Density, mean nearest-neighbour distance, density of states near the Fermi level and formation energy for a set of crystals that contain iridium

Below are calculated density, mean nearest-neighbour distance, density of states near the Fermi level and formation energy for 7 crystals that contain iridium. The calculations used RPBE and ran in VASP 6.6.1.

```
crystal      structure  density (g/cm³)  mean nearest-neighbour distance (Å)  DOS within 0.2 eV of the Fermi level (states/eV per atom)  formation energy (eV/atom)
PtIrSi2         P4/mmm             13.0                               2.6368                                                      0.663                       -0.22
Al2PtIr         P4/mmm             12.6                               2.6518                                                      0.242                       -0.93
Mn3Ir         P6_3/mmc             12.5                               2.4684                                                      1.129                       -0.12
Ni2Pt2IrSi4       P3m1              9.7                               2.3794                                                      0.433                       -0.32
Ni2PdIrSi4          Pm              7.9                               2.3752                                                      0.262                       -0.52
Ir2RuSi6        I4/mmm              7.7                               2.4765                                                      0.451                       -0.40
Al6CuIr          P-6m2              5.5                               2.5226                                                      0.339                       -0.29
```

The density of states near the Fermi level and the formation energy tend to rise together. Where the density of states near the Fermi level is higher, the formation energy is usually higher too. Ir2RuSi6 and Al6CuIr go against the trend. The density of states near the Fermi level is 0.451 states/eV per atom for Ir2RuSi6 and 0.339 states/eV per atom for Al6CuIr. But the formation energy is -0.40 eV/atom for Ir2RuSi6 and -0.29 eV/atom for Al6CuIr, so it is lower for Ir2RuSi6.